**Crystals of space group R3: calculated mean nearest-neighbour distance, bulk modulus, Debye temperature and Young's modulus**

The mean nearest-neighbour distance, bulk modulus, Debye temperature and Young's modulus given below for 11 crystals of space group R3 were obtained from rigid-ion Morse calculations performed with LAMMPS.

| crystal | mean nearest-neighbour distance (Å) | bulk modulus (GPa) | elastic Debye temperature (K) | Young's modulus (GPa) |
|---|---|---|---|---|
| MnZnSn2O6 | 2.028 | 139.0 | 452.91 | 160.77 |
| CaMgSn2O6 | 2.055 | 138.1 | 504.37 | 170.25 |
| TiCo2SnO6 | 1.976 | 148.0 | 508.41 | 172.92 |
| ZrTiCo2O6 | 1.988 | 146.2 | 517.60 | 165.58 |
| ZrTiCoNiO6 | 1.986 | 154.8 | 537.25 | 178.60 |
| SrTiFe2O6 | 1.971 | 167.3 | 574.86 | 197.14 |
| Ti2MnZnO6 | 1.936 | 151.9 | 576.25 | 183.04 |
| ZrMn2SnO6 | 2.073 | 171.2 | 576.26 | 231.75 |
| Mg2ZrSiO6 | 1.905 | 158.4 | 639.72 | 192.16 |
| Zn4Si3GeO12 | 1.808 | 220.9 | 649.13 | 243.58 |
| CrFe3O6 | 1.916 | 231.4 | 712.17 | 292.47 |

Across the table, the mean nearest-neighbour distance is largest for ZrMn2SnO6 (2.073 Å) and smallest for Zn4Si3GeO12 (1.808 Å). There is a general tendency for the Debye temperature to decrease as the mean nearest-neighbour distance increases. A comparison of ZrMn2SnO6 and TiCo2SnO6 runs against this tendency. ZrMn2SnO6 has the larger mean nearest-neighbour distance of the two (2.073 Å against 1.976 Å), while its Debye temperature (576.26 K) is higher than that of TiCo2SnO6 (508.41 K).